This table contains volumes per atom of 10 crystals that contain sulfur, computed at the PBE+D3(BJ) level with VASP 6.6.1. The mean atomic mass was obtained from the formula, not from the calculations.

| crystal | structure | volume per atom (Å³) | mean atomic mass (u) |
|---|---|---|---|
| NbGaS4 | P2/m | 19.4 | 48 |
| Nb2Se3S | P-3m1 | 20.6 | 76 |
| YBiS2O | P4/nmm | 21.0 | 76 |
| HfTi3S8 | P-3m1 | 18.8 | 48 |
| Mo2Se3S | P2_1/m | 19.2 | 77 |
| VMoTeS3 | Pmn2_1 | 18.5 | 62 |
| Mo2TeS3 | P-6m2 | 18.8 | 69 |
| Sb2TeSeS | P2/m | 27.1 | 96 |
| VBiS4 | P-6m2 | 20.0 | 65 |
| TiMoTe3S | P3m1 | 23.1 | 93 |

In general, the mean atomic mass is higher where the volume per atom is larger. One exception is given by NbGaS4 and Mo2TeS3, with values of volume per atom of 19.4 Å³ and 18.8 Å³ and values of mean atomic mass of 48 u and 69 u. Here the crystal with the larger volume per atom, NbGaS4, has the lower mean atomic mass.